This table contains calculated values of the longitudinal speed of sound, Poisson's ratio, elastic constant C11 and mean nearest-neighbour distance for 9 crystals that contain bismuth. The calculations were made with PET-OMAD-S in UPET 0.3.1.

```
crystal               longitudinal speed of sound (km/s)  Poisson's ratio  C11 (GPa)  mean nearest-neighbour distance (Å)
RhBi (NiAs type)                                     3.8             0.35     164.07                                2.757
K4CdBi2 (R-3m)                                       2.2             0.29      19.87                                3.242
CaMg2Bi2 (P-3m1)                                     3.4             0.22      68.32                                2.985
YBi (rock salt)                                      3.5             0.26     144.22                                3.118
LuScBiSb (R3m)                                       3.2             0.32      79.21                                2.952
CsBiS2 (R-3m)                                        3.5             0.26      67.40                                2.987
YPtBi (half-Heusler)                                 3.7             0.29     147.21                                2.878
AlBiO3 (R3c)                                         5.3             0.27     296.65                                1.973
Al2GaBiAs2 (P3m1)                                    4.1             0.29      89.25                                2.503
```

A tendency is seen for the longitudinal speed of sound to be higher in crystals whose elastic constant C11 is higher. An exception is LuScBiSb: its elastic constant C11 is higher than that of CsBiS2 (79.21 GPa against 67.40 GPa), yet its longitudinal speed of sound is lower (3.2 km/s against 3.5 km/s). A further exception is found for YPtBi and Al2GaBiAs2: the elastic constant C11 of YPtBi is higher (147.21 GPa against 89.25 GPa), yet its longitudinal speed of sound is lower than that of Al2GaBiAs2 (3.7 km/s against 4.1 km/s).